**Densities of states near the Fermi level for a set of crystals of space group Pmc2_1**

For this report I calculated the densities of states near the Fermi level of 7 crystals of space group Pmc2_1, using LDA in GPAW, and the results are gathered in the table below. The geometries come from an earlier relaxation with PBE. It should be said that the mean atomic mass is taken from the formula and is not an output of the calculations.

| crystal | DOS within 0.2 eV of the Fermi level (states/eV per atom) | mean atomic mass (u) |
|---|---|---|
| CoNiSiGe | 0.351 | 55 |
| AlNi2As | 0.381 | 55 |
| HfTiSi2 | 0.293 | 71 |
| NiIrSi2 | 0.339 | 77 |
| NiPtSi2 | 0.256 | 77 |
| PtIrSi2 | 0.152 | 111 |
| Pt2SiGe | 0.248 | 123 |

In most cases a higher mean atomic mass goes with a lower density of states near the Fermi level. NiIrSi2 goes against this. Its mean atomic mass is higher than that of HfTiSi2 (77 u against 71 u), yet its density of states near the Fermi level is higher (0.339 states/eV per atom against 0.293 states/eV per atom). Of the crystals in the table, AlNi2As has the highest density of states near the Fermi level (0.381 states/eV per atom) and PtIrSi2 has the lowest density of states near the Fermi level (0.152 states/eV per atom).